Computed band gap and effective electron mass of crystals of four elements

Below are band gap and effective electron mass of 6 crystals of four elements, calculated with OFR2 using VASP 6.6.1. The crystal structures were relaxed beforehand with HSE06. Mean atomic masses come straight from the formulas, not from the calculations.

| crystal | structure | band gap (eV) | mean atomic mass (u) | electron mass (mₑ) |
|---|---|---|---|---|
| AlGa3Ag4Te8 | C2 | 0.63 | 105.53 | 0.077 |
| ZnSnAsP | I2_12_12_1 | 0.49 | 72.50 | 0.040 |
| Be2Cd3Se4S | I-4m2 | 1.17 | 70.32 | 0.139 |
| AlGa3Ag4Se8 | C2 | 0.69 | 81.21 | 0.093 |
| Mg2CdSeS2 | Cmc2_1 | 2.49 | 50.69 | 0.228 |
| ZnAlNO | Pca2_1 | 2.25 | 30.59 | 0.284 |

The band gap is largest for Mg2CdSeS2 and smallest for ZnSnAsP, at 2.49 eV and 0.49 eV respectively. As a rule, the entries with a larger effective electron mass are also those with a larger band gap. Compare ZnAlNO with Mg2CdSeS2. ZnAlNO has the larger effective electron mass, 0.284 mₑ against 0.228 mₑ, and still its band gap of 2.25 eV is smaller than the 2.49 eV of Mg2CdSeS2.